Computed band gaps for a set of crystals that contain zinc

What follows is a table of band gaps for 10 crystals that contain zinc, computed with VASP at the HLE17 level. The geometries come from an earlier relaxation with HSE06 and were kept as they were for the present calculations. The mean atomic mass is included for reference and comes from the formula, not from the calculations.

```
crystal,band gap (eV),mean atomic mass (u)
ZnTe (wurtzite),1.837,96.5
Mg2ZnCdTe4 (Cm),2.117,92.1
Ba3ZnP2O (P4/mmm),1.433,79.3
Zn3Cd2Se4S (R3m),1.720,76.9
Mg2Zn3Se4S (R3m),2.615,59.3
ZnCdCu4Sn2S8 (C2),0.856,57.9
Cu2ZnSnS4 (I-4),0.931,54.9
ZnSiAsP (I2_12_12_1),2.073,49.8
ZnSiAsP (P-4),2.124,49.8
ZnCu2SiS4 (Pmn2_1),2.230,43.6
```

- Of all entries, Mg2Zn3Se4S has the largest band gap, at 2.615 eV, while ZnCdCu4Sn2S8 has the smallest band gap, at 0.856 eV.
- No clear trend connects the band gap with the mean atomic mass here.
- A close match in band gap does not imply a close match in mean atomic mass, as the comparison of Mg2ZnCdTe4 and ZnSiAsP (P-4) shows: their band gaps are 2.117 eV and 2.124 eV, their mean atomic masses 92.1 u and 49.8 u.